PBE calculations in SIESTA 5.4.2 give the Fermi velocity and degree of spin polarisation near the Fermi level shown below for 11 crystals that contain copper. Unlike the other columns, the mean atomic mass follows from the formula alone.

| crystal | structure | mean Fermi velocity (×10⁵ m/s) | mean atomic mass (u) | degree of spin polarisation (%) |
|---|---|---|---|---|
| AlInCoCu | P4mm | 6.22 | 66.07 | 1.2 |
| MnAlCoCu | P4mm | 4.74 | 51.10 | 0.2 |
| MnAl2Cu | P4/mmm | 4.55 | 43.11 | 1.9 |
| MnAlInCu | P4mm | 4.53 | 65.07 | 18.2 |
| CoCu3 | R-3m | 4.42 | 62.39 | 51.3 |
| MnFeNiCu | Pmmm | 3.31 | 58.26 | 30.7 |
| CoNiCu | P3m1 | 2.99 | 60.39 | 69.0 |
| ZnCuO2 | P-6m2 | 2.92 | 40.23 | 7.2 |
| AlCoCu2 | P4/mmm | 2.58 | 53.25 | 58.9 |
| Co3Cu | I4/mmm | 2.51 | 60.09 | 74.8 |
| ZnCuO2 | P-4m2 | 1.94 | 40.23 | 42.2 |

Co3Cu shows the highest degree of spin polarisation near the Fermi level here (74.8 %), while MnAlCoCu shows the lowest (0.2 %). Where the Fermi velocity is higher, the degree of spin polarisation near the Fermi level is usually lower. One case against the tendency is CoCu3 versus ZnCuO2 (P-6m2): Fermi velocity 4.42 ×10⁵ m/s against 2.92 ×10⁵ m/s, but degree of spin polarisation near the Fermi level 51.3 % against 7.2 %, so the degree of spin polarisation near the Fermi level of CoCu3 is higher.